We have now completed PBEsol calculations in Quantum ESPRESSO 7.5 for 12 films that contain lanthanum, and the table below gives the resulting surface energy and minimum direct gap for each of them.

| crystal | crystal structure | film | surface energy (J/m²) | minimum direct gap (eV) |
|---|---|---|---|---|
| LaZnSbO(100) | P4/nmm | 8.4 Å | 0.75 | 0.53 |
| LaSeF(11-20) | P6_3/mmc | 8.4 Å | 0.77 | 1.98 |
| LaTaN2O(110) | Fmmm | 5.6 Å | 1.22 | 2.03 |
| CaLaAlO4(100) | I4mm | 5.6 Å | 1.46 | 2.18 |
| Ba2LaTaO6(010) | C2/m | 12.1 Å | 1.08 | 2.52 |
| LaAgO2(11-20) | R-3m | 7.6 Å | 0.72 | 2.79 |
| LaScO3(001) | Pnma | 8.5 Å | 1.23 | 3.62 |
| LaBO3(010) | Pnma | 5.1 Å | 1.29 | 3.62 |
| LaCl3(0001) | P6_3/m | 6.5 Å | 0.44 | 3.84 |
| La2O3(001) | P-3m1 | 6.0 Å | 0.77 | 4.03 |
| La2SO6(001) | C2/c | 7.9 Å | 0.77 | 4.14 |
| LaTaO4(001) | P2_1/c | 3.8 Å | 0.79 | 4.26 |

Of all the entries, CaLaAlO4(100) shows the highest surface energy, namely 1.46 J/m², and LaCl3(0001) the lowest, namely 0.44 J/m². We see no clear relation between the surface energy and the minimum direct gap in this table. LaTaN2O(110) and LaScO3(001) have almost the same surface energy (1.22 J/m² and 1.23 J/m²), yet their minimum direct gap differs clearly, at 2.03 eV and 3.62 eV.